### Table of bulk modulus, shortest interatomic distance and density for elemental crystals

Here are 6 elemental crystals with their bulk modulus, shortest interatomic distance and density. Every value comes from a PBEsol calculation run in the unnamed plane-wave code.

| crystal | bulk modulus (GPa) | shortest distance (Å) | density (g/cm³) |
|---|---|---|---|
| Ga (Cmcm) | 52 | 2.481 | 5.83 |
| Rh (P6_3/mmc) | 295 | 2.674 | 12.64 |
| Ge (P6_3/mmc) | 68 | 2.450 | 5.29 |
| Ge (I4_1/amd) | 79 | 2.653 | 6.57 |
| Bi (C2/m) | 53 | 3.224 | 10.72 |
| Ge (Ia-3) | 65 | 2.454 | 5.78 |

Bi has the largest shortest interatomic distance in the table, at 3.224 Å, and Ge (P6_3/mmc) the smallest, at 2.450 Å. Here shortest interatomic distance and density go hand in hand. Where the shortest interatomic distance is larger, the density is usually higher too.

The trend does not hold for Bi and Rh. With 3.224 Å against 2.674 Å, Bi is the one whose shortest interatomic distance is larger, but its density is lower (10.72 g/cm³ against 12.64 g/cm³). The 3 crystals that contain germanium have a mean shortest interatomic distance of 2.519 Å, compared with 2.793 Å for the rest. With 2.674 Å and 2.653 Å, Rh and Ge (I4_1/amd) are almost twins in shortest interatomic distance. Their density is another matter: 12.64 g/cm³ for Rh, 6.57 g/cm³ for Ge (I4_1/amd).